## A table of maximum shift of a host atom and outward shift of the neighbours for silicon vacancies

Using PET-OMat-S in UPET, we calculated the maximum shift of a host atom and outward shift of the neighbours of 15 silicon vacancies, and the results are listed below.

```
crystal     crystal structure                                                                  defect  max. shift of a host atom (Å)  mean outward shift of neighbours (Å)
Si4Ge                     R3m                              Si vacancy (site 1 of 8), cell of 39 atoms                          0.493                                 -0.15
Si3Ge2                    R3m                              Si vacancy (site 6 of 6), cell of 39 atoms                          0.379                                 -0.14
CoIrSi4                  R-3m                             Si vacancy (10-fold site), cell of 23 atoms                          0.255                                 -0.04
Ti2TaNbSi8                 Cm                              Si vacancy (site 4 of 6), cell of 23 atoms                          0.161                                 -0.01
CoNi3Si8                 Cmmm              Si vacancy (next to 2 Co, 2 Ni and 6 Si), cell of 23 atoms                          0.061                                 -0.01
VW4Si7Ge3                  Cm                              Si vacancy (site 3 of 7), cell of 29 atoms                          0.117                                 -0.01
NbWSi4                   Cmmm               Si vacancy (next to 3 Nb, 5 Si and 2 W), cell of 35 atoms                          0.065                                  0.01
Si5GeC4                    Cm                              Si vacancy (site 5 of 5), cell of 29 atoms                          1.901                                  0.02
NiSi2                  I4/mmm  Si vacancy, −0.75% biaxial strain in the (001) plane, cell of 23 atoms                          0.068                                  0.03
Ni2Si3               P6_3/mmc                              Si vacancy (6-fold site), cell of 39 atoms                          0.055                                  0.05
Co3Si2                  P-6m2                              Si vacancy (8-fold site), cell of 29 atoms                          0.309                                  0.06
Ni4SiGe3                   Pm                                            Si vacancy, cell of 31 atoms                          0.175                                  0.09
Si2GeN4                    Pm                              Si vacancy (site 4 of 4), cell of 27 atoms                          0.264                                  0.18
HfSi2SnO8               I-4m2                              Si vacancy (site 2 of 2), cell of 35 atoms                          0.516                                  0.18
SiC                      P3m1                              Si vacancy (site 3 of 5), cell of 39 atoms                          0.235                                  0.21
```

The largest outward shift of the neighbours in the table belongs to the Si vacancy in SiC (0.21 Å). The smallest outward shift of the neighbours belongs to the Si vacancy in Si4Ge (-0.15 Å). Knowing the maximum shift of a host atom of a crystal in this set tells you little about its outward shift of the neighbours.